Films that contain aluminium: work function and mean nearest-neighbour distance

Calculated work function and mean nearest-neighbour distance are given for 17 films that contain aluminium. The calculations used PBE and were run in CP2K.

| crystal | crystal structure | film | work function (eV) | mean nearest-neighbour distance (Å) |
|---|---|---|---|---|
| Al2CO(11-20) | R3m | 4.8 Å | 4.3 | 1.860 |
| InAlN2(11-20) | R-3m | 6.1 Å | 4.7 | 1.978 |
| AlB2P3(10-10) | – | 8 Å, Al at the surface | 4.1 | 2.024 |
| AlNi4Si3(001) | – | 11 Å, Al at the surface | 4.0 | 2.282 |
| AlNi2Cu(110) | – | 8 Å, Cu at the surface | 4.8 | 2.428 |
| Al4CuRu(101) | – | 8 Å, Ru at the surface | 4.7 | 2.429 |
| AlNiCu(100) | Imm2 | 5.5 Å | 4.2 | 2.451 |
| Al4Ni(110) | I4/m | 8.6 Å | 4.3 | 2.474 |
| Al4CuPt(101) | P4/mmm | 6.7 Å | 4.1 | 2.482 |
| AlIr(11-20) | R-3m | 8.4 Å | 4.5 | 2.574 |
| Al2In3P5(110) | – | 10 Å, Al at the surface | 5.0 | 2.578 |
| AlRu(110) | CsCl type | 10.5 Å | 4.9 | 2.592 |
| TiAl3Pt(001) | – | 10 Å, Pt at the surface | 4.9 | 2.618 |
| TiAl2(001) | – | 12 Å, Al at the surface | 4.2 | 2.715 |
| AlAu2(110) | – | 9 Å, Al at the surface | 4.9 | 2.717 |
| SrAlGe(11-20) | P-6m2 | 4.3 Å | 3.4 | 2.762 |
| Al2In(0001) | – | 8 Å, Al at the surface | 4.6 | 3.088 |

The largest mean nearest-neighbour distance in the table belongs to Al2In(0001) (3.088 Å), the smallest to Al2CO(11-20) (1.860 Å). No clear dependence of the work function on the mean nearest-neighbour distance can be read from the table. AlAu2(110) (mean nearest-neighbour distance 2.717 Å) and SrAlGe(11-20) (mean nearest-neighbour distance 2.762 Å) are nearly matched in mean nearest-neighbour distance. Their work functions, 4.9 eV and 3.4 eV, are not.